## Crystals of two elements, with calculated mean nearest-neighbour distance, maximum zone-centre phonon frequency without LO shift and band gap

Calculated data: mean nearest-neighbour distance, maximum zone-centre phonon frequency without LO shift and band gap of 10 crystals of two elements. Method: rVV10. Program: Quantum ESPRESSO 7.5.

```
crystal,structure,mean nearest-neighbour distance (Å),"max. phonon at Γ, no LO shift (cm⁻¹)",band gap (eV)
CS2,rutile,1.56,1482.83,2.545
BN,Fmm2,1.46,1325.41,3.412
BAs,P6_3/mmc,1.97,810.22,0.000
GaN,P-6m2,1.87,695.67,1.040
ZrS3,P2_1/m,2.37,497.14,1.151
HfN,rock salt,2.29,475.11,0.000
WS2,R3m,2.44,411.85,0.958
NbN,rock salt,2.23,363.84,0.000
ZnCu,CsCl type,2.58,192.91,0.000
ZnAg,CsCl type,2.78,144.16,0.000
```

Band gap and maximum zone-centre phonon frequency without LO shift tend to rise together. Where the band gap is larger, the maximum zone-centre phonon frequency without LO shift is mostly higher. An example that breaks the trend is WS2, whose band gap of 0.958 eV is larger than the 0.000 eV of BAs, but whose maximum zone-centre phonon frequency without LO shift of 411.85 cm⁻¹ is lower than the 810.22 cm⁻¹ of BAs.